The density of states near the Fermi level and work function of films that contain silver, as calculated

Listed below are 7 films that contain silver with their density of states near the Fermi level and work function. All values were calculated with PBE in VASP.

| crystal | crystal structure | film | DOS within 0.2 eV of the Fermi level (states/eV per atom) | work function (eV) |
|---|---|---|---|---|
| Ag3Sb(100) | Pmmn | 4.9 Å | 0.2 | 4.3 |
| CuAg2(0001) | – | 14 Å, Cu at the surface | 0.3 | 4.3 |
| InAg2(0001) | – | 14 Å, In at the surface | 0.3 | 3.8 |
| Ag2Au5Pd3(11-20) | – | 7 Å, Ag at the surface | 0.4 | 4.8 |
| ScAg2(100) | – | 7 Å, Ag at the surface | 0.8 | 3.6 |
| ScAg(110) | CsCl type | 14.6 Å | 1.0 | 3.6 |
| Y3Ag2(100) | P4/mbm | 8.3 Å | 1.3 | 3.4 |

Where the density of states near the Fermi level is higher, the work function is mostly smaller. This does not hold for Ag2Au5Pd3(11-20) and Ag3Sb(100). The density of states near the Fermi level of Ag2Au5Pd3(11-20) is higher (0.4 states/eV per atom against 0.2 states/eV per atom), but its work function is larger, at 4.8 eV against 4.3 eV.